In VASP 6.6.1, with PBE, the densities were calculated for 11 crystals that contain phosphorus, and the table reports the results. Mean atomic masses in the table follow directly from the formulas and are not results of the calculations.

```
crystal               density (g/cm³)  mean atomic mass (u)
GaOs2P (P2_1)                   13.80                   120
In7Sb4P3 (Imm2)                  5.14                    99
Zn2HgSbP (P4mm)                  6.35                    97
Ga3In3Sb4AsP (Cm)                5.24                    96
Cs4P3Br3 (Cm)                    2.71                    86
Zn3Sn2PbAs3P3 (Pmm2)             5.27                    80
In5AsP3N (Cm)                    5.11                    76
K4P3I3 (Cm)                      2.16                    63
AlGa3InP5 (Imm2)                 3.84                    51
Li2Zn2AsP (R3m)                  4.13                    42
MgP2O6 (C2/c)                    2.87                    20
```

The highest density in the table belongs to GaOs2P (13.80 g/cm³), the lowest to K4P3I3 (2.16 g/cm³). Where the density is higher, the mean atomic mass is usually higher too.

The tendency does not hold for Li2Zn2AsP and Cs4P3Br3. Of the two, Li2Zn2AsP has the higher density (4.13 g/cm³ against 2.71 g/cm³), while its mean atomic mass is lower: 42 u against 86 u. Compared with Li2Zn2AsP, Cs4P3Br3 has heavier atoms but a lower density, since they take up more room (52.96 Å³ against 16.78 Å³ per atom). A further case runs counter to this pattern. Of the two, Zn3Sn2PbAs3P3 has the higher density (5.27 g/cm³, against 5.14 g/cm³ for In7Sb4P3), and still its mean atomic mass is lower, with 80 u compared with 99 u. On average, the density is 7.63 g/cm³ for the 3 crystals that contain gallium and 4.22 g/cm³ for the rest.